**Crystals of space group I-4m2: lattice parameter a and band gap**

The table lists lattice parameter a and band gap for 9 crystals of space group I-4m2, calculated with SCAN in GPAW. The mean atomic mass is not a calculated result but follows from the formula.

```json
[
  {"crystal": "SiPb", "a (Å)": 5.5080, "mean atomic mass (u)": 118, "band gap (eV)": 0.000},
  {"crystal": "TaSi", "a (Å)": 4.8354, "mean atomic mass (u)": 105, "band gap (eV)": 0.000},
  {"crystal": "Cd3TeSe2", "a (Å)": 4.4256, "mean atomic mass (u)": 104, "band gap (eV)": 0.822},
  {"crystal": "Zn3TeSe2", "a (Å)": 4.1016, "mean atomic mass (u)": 80, "band gap (eV)": 1.510},
  {"crystal": "Mg3TeSe2", "a (Å)": 4.3316, "mean atomic mass (u)": 60, "band gap (eV)": 2.638},
  {"crystal": "SiGe", "a (Å)": 4.9621, "mean atomic mass (u)": 50, "band gap (eV)": 0.000},
  {"crystal": "GaSi", "a (Å)": 4.9914, "mean atomic mass (u)": 49, "band gap (eV)": 0.000},
  {"crystal": "Al3As2P", "a (Å)": 3.9658, "mean atomic mass (u)": 44, "band gap (eV)": 1.767},
  {"crystal": "Si2Ge", "a (Å)": 3.8949, "mean atomic mass (u)": 43, "band gap (eV)": 0.760}
]
```

Mean band gap: 0.152 eV for the 5 crystals that contain silicon, 1.684 eV for the remaining ones. On the whole, the lattice parameter a is smaller for crystals whose band gap is larger. The tendency fails for Mg3TeSe2 compared with Si2Ge. Its band gap is larger (2.638 eV against 0.760 eV), but its lattice parameter a is larger (4.3316 Å against 3.8949 Å).